This table holds calculated maximum shift of a host atom, outward shift of the neighbours and defect formation energy for 8 point defects in crystals that contain carbon. The method was PET-OMAD-S, and the program was UPET 0.3.1.

```
crystal  crystal structure                                               defect  max. shift of a host atom (Å)  mean outward shift of neighbours (Å)  defect formation energy (eV)
WSiC2                  R3m                         Si vacancy, cell of 27 atoms                           0.26                                 0.225                           4.3
ZrTaC2                Pmm2    Ta-on-Zr antisite (site 1 of 3), cell of 24 atoms                           0.05                                -0.044                           0.6
V2AlC             P6_3/mmc                          C vacancy, cell of 31 atoms                           0.02                                 0.007                           2.9
Ti3AlC               Pm-3m                   C-on-Al antisite, cell of 35 atoms                           0.09                                 0.001                           2.5
SiC                 P6_3mc     Si-on-C antisite (site 1 of 3), cell of 48 atoms                           0.31                                 0.246                           4.9
Nb2CN                 Pmmn                    C-on-N antisite, cell of 32 atoms                           0.10                                -0.071                           1.1
TiSiC2              P6_3mc  C vacancy (next to 3 Si and 1 Ti), cell of 31 atoms                           0.17                                 0.043                           1.0
Ta3NbC4               R-3m           Ta vacancy (site 1 of 2), cell of 31 atoms                           0.08                                 0.023                           4.5
```

In most cases, where the outward shift of the neighbours is larger, the defect formation energy is higher. Not all pairs follow the trend. The C vacancy in TiSiC2 has a larger outward shift of the neighbours than the C vacancy in V2AlC (0.043 Å vs. 0.007 Å). Its defect formation energy is lower, though: 1.0 eV vs. 2.9 eV. Group 1: the 3 crystals that contain silicon, mean outward shift of the neighbours 0.171 Å. Group 2: all others, mean outward shift of the neighbours -0.017 Å. The defects are neutral. Their energies are for atoms exchanged with the pure elements.